**Crystals that contain arsenic and their minimum optical phonon frequency, transverse speed of sound, estimated Vickers hardness and elastic constant C44**

For 13 crystals that contain arsenic, we calculated the minimum optical phonon frequency, transverse speed of sound, estimated Vickers hardness and elastic constant C44 with SevenNet-0 as implemented in SevenNet 0.13.0.

```json
[
  {"crystal": "InAs", "structure": "wurtzite", "min. optical phonon at Γ (cm⁻¹)": 43.98, "transverse speed of sound (km/s)": 1.748, "estimated Vickers hardness (GPa)": 2.5, "C44 (GPa)": 15.2},
  {"crystal": "AlGaSbAs", "structure": "R3m", "min. optical phonon at Γ (cm⁻¹)": 60.42, "transverse speed of sound (km/s)": 2.114, "estimated Vickers hardness (GPa)": 3.0, "C44 (GPa)": 18.9},
  {"crystal": "GaIn4AsP4", "structure": "R3m", "min. optical phonon at Γ (cm⁻¹)": 31.38, "transverse speed of sound (km/s)": 2.263, "estimated Vickers hardness (GPa)": 3.6, "C44 (GPa)": 20.0},
  {"crystal": "Al4SbAs2P", "structure": "R3m", "min. optical phonon at Γ (cm⁻¹)": 43.88, "transverse speed of sound (km/s)": 2.735, "estimated Vickers hardness (GPa)": 4.0, "C44 (GPa)": 20.6},
  {"crystal": "Ga5SbAs2P2", "structure": "R3m", "min. optical phonon at Γ (cm⁻¹)": 35.37, "transverse speed of sound (km/s)": 2.269, "estimated Vickers hardness (GPa)": 3.7, "C44 (GPa)": 21.3},
  {"crystal": "GaIn3As4", "structure": "P-43m", "min. optical phonon at Γ (cm⁻¹)": 61.80, "transverse speed of sound (km/s)": 1.953, "estimated Vickers hardness (GPa)": 3.0, "C44 (GPa)": 23.2},
  {"crystal": "GaIn2As2P", "structure": "I-4m2", "min. optical phonon at Γ (cm⁻¹)": 63.15, "transverse speed of sound (km/s)": 2.156, "estimated Vickers hardness (GPa)": 3.5, "C44 (GPa)": 25.9},
  {"crystal": "Al2Ga5As6P", "structure": "R3m", "min. optical phonon at Γ (cm⁻¹)": 32.36, "transverse speed of sound (km/s)": 2.544, "estimated Vickers hardness (GPa)": 4.4, "C44 (GPa)": 26.4},
  {"crystal": "GaAlAs2", "structure": "R3m", "min. optical phonon at Γ (cm⁻¹)": 75.65, "transverse speed of sound (km/s)": 2.638, "estimated Vickers hardness (GPa)": 4.5, "C44 (GPa)": 27.0},
  {"crystal": "Al3AsP2", "structure": "P3m1", "min. optical phonon at Γ (cm⁻¹)": 84.14, "transverse speed of sound (km/s)": 3.546, "estimated Vickers hardness (GPa)": 5.3, "C44 (GPa)": 30.8},
  {"crystal": "Ga5AsP4", "structure": "I-4m2", "min. optical phonon at Γ (cm⁻¹)": 59.76, "transverse speed of sound (km/s)": 2.594, "estimated Vickers hardness (GPa)": 4.3, "C44 (GPa)": 33.6},
  {"crystal": "Al5AsP2N2", "structure": "R3m", "min. optical phonon at Γ (cm⁻¹)": 55.79, "transverse speed of sound (km/s)": 3.334, "estimated Vickers hardness (GPa)": 5.0, "C44 (GPa)": 35.0},
  {"crystal": "Al2Ga4As3P3", "structure": "P-4m2", "min. optical phonon at Γ (cm⁻¹)": 53.77, "transverse speed of sound (km/s)": 2.798, "estimated Vickers hardness (GPa)": 4.8, "C44 (GPa)": 38.2}
]
```

The highest estimated Vickers hardness in the table belongs to Al3AsP2, at 5.3 GPa, and the lowest estimated Vickers hardness to InAs, at 2.5 GPa. In most cases, the crystals with the higher estimated Vickers hardness also have the higher transverse speed of sound.

Al2Ga5As6P and Al4SbAs2P run against this tendency. Al2Ga5As6P has the higher estimated Vickers hardness of the two (4.4 GPa against 4.0 GPa), yet its transverse speed of sound is lower (2.544 km/s against 2.735 km/s). A mean estimated Vickers hardness of 3.1 GPa is found for the 4 crystals that contain indium, while the other crystals average 4.3 GPa.